The table lists the work function and density of states near the Fermi level of 7 single layers, calculated with PBE+rVV10L in VASP. Structure relaxation was done separately, with PBE, before these runs.

\begin{tabular}{lrr}
\hline
crystal & work function (eV) & DOS within 0.2 eV of the Fermi level (states/eV per atom) \\
\hline
VSe2 & 5.0 & 0.480 \\
NbSe2 & 4.9 & 0.699 \\
GeSnTeSeS2 & 5.2 & 0.266 \\
Au2Te2S & 4.8 & 0.591 \\
CrSe2 & 5.6 & 0.781 \\
TiWSe2S2 & 5.8 & 0.453 \\
In2Te2S & 5.2 & 0.370 \\
\hline
\end{tabular}

The work function ranges from 4.8 eV for Au2Te2S to 5.8 eV for TiWSe2S2. In this table the density of states near the Fermi level and the work function show no clear relation.